## Calculated maximum atomic spin moment, maximum shift of a host atom and density of states near the Fermi level of iron vacancies

The table below lists the maximum atomic spin moment, maximum shift of a host atom and density of states near the Fermi level of 8 iron vacancies, calculated with PBE in the unnamed code.

```
crystal     crystal structure                                                                                             defect  max. spin moment of an atom (μB)  max. shift of a host atom (Å)  DOS within 0.4 eV of the Fermi level (states/eV per atom)
AlFe3                   Fm-3m                                                        Fe vacancy (next to 8 Fe), cell of 31 atoms                              2.46                           0.13                                                       0.88
ScTaFe3Pt3              P-4m2  Fe vacancy (next to 4 Fe, 4 Pt and 4 Ta), −1% biaxial strain in the (001) plane, cell of 31 atoms                              2.31                           0.03                                                       0.67
Fe3Ge              Cu3Au type                                                                       Fe vacancy, cell of 31 atoms                              2.27                           0.06                                                       0.77
Fe3CoB2                  Fmm2                                          Fe vacancy (next to 4 B, 4 Co and 7 Fe), cell of 35 atoms                              2.21                           0.15                                                       0.79
Fe                     I4/mmm                                                                       Fe vacancy, cell of 31 atoms                              2.03                           0.04                                                       1.26
Fe3Mo3N                 Fd-3m                                                         Fe vacancy (6-fold site), cell of 27 atoms                              1.82                           0.16                                                       1.03
ZnFeNiO4                 Imma                                                                       Fe vacancy, cell of 27 atoms                              1.65                           0.33                                                       0.49
Fe2O3                    R-3c                                                                       Fe vacancy, cell of 39 atoms                              1.15                           0.16                                                       0.74
```

The Fe vacancy in ZnFeNiO4 shows the largest maximum shift of a host atom in the set, 0.33 Å, while the smallest maximum shift of a host atom, 0.03 Å, is found for the Fe vacancy in ScTaFe3Pt3. Crystals with a larger maximum shift of a host atom tend to have a smaller maximum atomic spin moment, although the trend is not without exceptions. One departure from the trend concerns the Fe vacancy in AlFe3 and the Fe vacancy in Fe. With 0.13 Å against 0.04 Å, the Fe vacancy in AlFe3 has the larger maximum shift of a host atom, but its maximum atomic spin moment (2.46 μB) is larger than that of the Fe vacancy in Fe (2.03 μB).